# Gap between filled and empty levels, defect formation energy, maximum shift of a host atom and outward shift of the neighbours of sulfur vacancies in crystals that contain sulfur: calculated values

The gap between filled and empty levels, defect formation energy, maximum shift of a host atom and outward shift of the neighbours of 9 sulfur vacancies in crystals that contain sulfur were obtained from PBE calculations performed with VASP 6.6.1 and are collected in the table.

| crystal | crystal structure | defect | gap between filled and empty levels (eV) | defect formation energy (eV) | max. shift of a host atom (Å) | mean outward shift of neighbours (Å) |
|---|---|---|---|---|---|---|
| Zn2CdS3 | P3m1 | S vacancy (site 4 of 6), cell of 35 atoms | 1.57 | 1.99 | 0.5 | -0.296 |
| MnS | I-4m2 | S vacancy, +2% biaxial strain in the (001) plane, cell of 31 atoms | 1.14 | 2.52 | 0.4 | -0.388 |
| Tl2SnAs2S6 | P-3 | S vacancy, cell of 32 atoms | 0.49 | 1.14 | 0.4 | -0.351 |
| ZnS | zinc blende | S vacancy, cell of 31 atoms | 2.22 | 1.96 | 0.5 | -0.244 |
| Zn3Cd2SeS4 | R3m | S vacancy (next to 1 Cd and 3 Zn), cell of 29 atoms | 1.37 | 2.95 | 0.8 | 0.010 |
| MgCd5Te3S3 | Pm | S vacancy (next to 4 Cd), cell of 23 atoms | 1.00 | 2.62 | 0.8 | -0.110 |
| MgZn3S4 | P3m1 | S vacancy (site 1 of 4), cell of 31 atoms | 1.84 | 3.71 | 0.9 | -0.173 |
| Zn2Cd4SeS5 | Cm | S vacancy (site 3 of 5), cell of 23 atoms | 1.44 | 2.35 | 0.8 | -0.224 |
| Bi3SbTe3S3 | – | S vacancy (next to 4 Bi and 2 Sb), sheet, cell of 19 atoms | 0.59 | 1.56 | 0.4 | -0.082 |

A tendency is observed for the defect formation energy to be higher where the maximum shift of a host atom is larger. The S vacancy in ZnS goes against this: its maximum shift of a host atom is larger than that of the S vacancy in MnS (0.5 Å against 0.4 Å), yet its defect formation energy is lower (1.96 eV against 2.52 eV). Of all entries, the S vacancy in MgZn3S4 has the highest defect formation energy and the S vacancy in Tl2SnAs2S6 the lowest, with 3.71 eV and 1.14 eV respectively.